Computed values of maximum atomic spin moment, density of states near the Fermi level and work function, films that contain nickel

We ran PBEsol calculations in VASP for 9 films that contain nickel. The table gives the resulting maximum atomic spin moment, density of states near the Fermi level and work function for each of them. All calculations start from structures relaxed beforehand with PBE.

```
crystal,crystal structure,film,max. spin moment of an atom (μB),DOS within 0.2 eV of the Fermi level (states/eV per atom),work function (eV)
Ni2Au(100),C2/m,19.6 Å,0.7,1.56,5.2
CoNiRu(11-20),P3m1,5.2 Å,1.8,1.73,4.6
Fe3CoNi(0001),–,"8 Å, Ni at the surface",2.8,0.89,4.4
Fe3Ni2(0001),R-3m,12.3 Å,3.0,1.36,3.9
Fe3CoNiPd(010),Amm2,5.6 Å,3.0,1.13,4.7
CrNiTeSe(11-20),–,"8 Å, Se at the surface",3.3,0.74,4.9
MnNi2Ge2(001),Cmcm,5.0 Å,3.4,1.01,5.0
MnNiAs(110),half-Heusler,10.0 Å,3.8,0.39,4.5
MnNi2Ge(110),Heusler,8.2 Å,3.9,0.67,4.6
```

Ni2Au(100) has the largest work function of all entries (5.2 eV), while Fe3Ni2(0001) has the smallest (3.9 eV). The work function does not follow the density of states near the Fermi level in any clear way in this set. The mean work function is 4.3 eV for the 3 crystals that contain iron and 4.8 eV for all others.